# Results for crystals of four elements: minimum direct gap and effective hole mass

Calculations with HLE17 in VASP yield the minimum direct gap and effective hole mass of 10 crystals of four elements, which the table collects. The structures entering these calculations are those obtained earlier by relaxation with r2SCAN. Only the mean atomic mass comes from the formula. It is not an outcome of the calculations.

| crystal | structure | minimum direct gap (eV) | hole mass (mₑ) | mean atomic mass (u) |
|---|---|---|---|---|
| YSc2In2N5 | R-3m | 1.674 | 0.5 | 48 |
| Sc2GaIn2N5 | R-3m | 1.956 | 0.7 | 46 |
| Al3Ga2As4P | Imm2 | 1.748 | 0.2 | 55 |
| AuCSN | R3m | 2.868 | 0.8 | 64 |
| K2GaInS4 | I-4 | 2.885 | 1.2 | 49 |
| Al2GaBiAs2 | I-4m2 | 0.376 | 0.1 | 80 |
| ZnBeSn2As4 | I-42m | 0.428 | 0.1 | 76 |
| Ga2BSbAs2 | P3m1 | 0.837 | 0.1 | 70 |
| AgAu3Bi4O8 | Imm2 | 2.498 | 1.9 | 104 |
| Na2GaInS4 | I-4 | 3.050 | 1.0 | 45 |

- The mean effective hole mass is 0.1 mₑ for the 4 crystals that contain arsenic and 1.0 mₑ for the others.
- A larger minimum direct gap is, for the most part, accompanied by a larger effective hole mass.
- Na2GaInS4 and AgAu3Bi4O8 depart from this pattern. The minimum direct gap is larger for Na2GaInS4 (3.050 eV) than for AgAu3Bi4O8 (2.498 eV), yet the effective hole mass of Na2GaInS4, at 1.0 mₑ, is smaller than the 1.9 mₑ found for AgAu3Bi4O8.